**Volume per atom and density of crystals of space group R3m that contain nitrogen**

Table entries give the volume per atom and density for 9 crystals of space group R3m that contain nitrogen. These values come from PET-OMat-S calculations carried out in UPET. Mean atomic masses are taken from the formula of each crystal.

| crystal | volume per atom (Å³) | mean atomic mass (u) | density (g/cm³) |
|---|---|---|---|
| In5As2P2N | 25.503 | 79.99 | 5.208 |
| HfMoCN | 11.165 | 75.11 | 11.171 |
| Ga5As2PN2 | 18.124 | 55.74 | 5.107 |
| GaBSbN | 15.568 | 54.08 | 5.768 |
| GeSn2N4 | 12.528 | 52.30 | 6.931 |
| AlGa6P4N3 | 16.737 | 43.66 | 4.332 |
| Sc2In2BN5 | 10.934 | 40.04 | 6.081 |
| ZrSi2N4 | 10.654 | 29.06 | 4.529 |
| ScB4N5 | 7.298 | 15.82 | 3.600 |

- The volume per atom ranges from 7.298 Å³ for ScB4N5 to 25.503 Å³ for In5As2P2N.
- Where the volume per atom is larger, the mean atomic mass is mostly higher too.
- The tendency does not hold for AlGa6P4N3 and HfMoCN. Of the two, AlGa6P4N3 has the larger volume per atom, at 16.737 Å³ compared with 11.165 Å³. Its mean atomic mass, however, is lower: 43.66 u compared with 75.11 u.
- A mean volume per atom of 20.121 Å³ is found for the 3 crystals that contain phosphorus. The rest of the table gives a mean of 11.358 Å³.